Band gaps on the k-point mesh of crystals of space group P-3m1 that contain oxygen

Here we list band gaps on the k-point mesh for 10 crystals of space group P-3m1 that contain oxygen. The calculations used r2SCAN and were run in VASP. Before these calculations, all structures had been relaxed with PBE+U. Gaps under 0.1 eV are given as zero. The mean atomic mass is given by the formula of each crystal. It is not a result of the calculations.

| crystal | mean atomic mass (u) | gap on the k-point mesh (eV) |
|---|---|---|
| Sr5Cr3Fe2O14 | 38.7 | 0.0 |
| Rb2Sc2Cr2O7 | 36.7 | 0.0 |
| Ba2FeIrO6 | 61.9 | 0.0 |
| KBa2V3O9 | 40.7 | 0.0 |
| K4V5O12 | 28.7 | 0.2 |
| Ba3Nb2VO9 | 52.8 | 0.3 |
| K2V2Sb2O7 | 41.2 | 1.1 |
| Ca3TiMn2O9 | 28.1 | 1.8 |
| Fe2WPb3O9 | 70.7 | 1.9 |
| BaV2Be2O8 | 29.6 | 3.4 |

Knowing the band gap on the k-point mesh of a crystal here does not help predict its mean atomic mass.